Results for tungsten vacancies: outward shift of the neighbours, maximum shift of a host atom and defect formation energy

The following table contains calculated outward shift of the neighbours, maximum shift of a host atom and defect formation energy for 9 tungsten vacancies. The calculations were done with PBE+D3(BJ) in the unnamed plane-wave code.

```
crystal	crystal structure	defect	mean outward shift of neighbours (Å)	max. shift of a host atom (Å)	defect formation energy (eV)
NbWTeSe3	P3m1	W vacancy, cell of 23 atoms	0.02	0.1	4.5
NbWTeS3	P3m1	W vacancy, cell of 23 atoms	0.02	0.1	6.0
NbW3Se6S2	Cm	W vacancy (site 1 of 3), cell of 23 atoms	0.02	0.4	4.8
W2Te3Se	Pm	W vacancy (site 3 of 4), cell of 23 atoms	0.03	0.6	1.9
WMoS4	P-6m2	W vacancy, cell of 23 atoms	0.00	0.1	6.4
W2SeS3	P3m1	W vacancy (next to 6 S), +1% biaxial strain in the (0001) plane, cell of 23 atoms	0.02	0.1	6.3
WSe2	P6_3/mmc	W vacancy, −1.2% biaxial strain in the (0001) plane, cell of 23 atoms	-0.06	0.1	4.8
WTe2	Pmn2_1	W vacancy (site 1 of 2), cell of 23 atoms	0.04	0.9	1.5
W3MoTe4S4	Pm	W vacancy (next to 2 Mo, 1 S and 5 Te), cell of 23 atoms	-0.02	0.4	2.0
```

The maximum shift of a host atom and the defect formation energy mostly move in opposite directions in this table: a larger maximum shift of a host atom usually goes with a lower defect formation energy. This does not hold for the W vacancy in NbW3Se6S2 and the W vacancy in NbWTeSe3. Although the maximum shift of a host atom of the W vacancy in NbW3Se6S2 is larger (0.4 Å compared with 0.1 Å), its defect formation energy of 4.8 eV is higher than the 4.5 eV of the W vacancy in NbWTeSe3. The defects are neutral, and their energies are for atoms exchanged with the pure elements.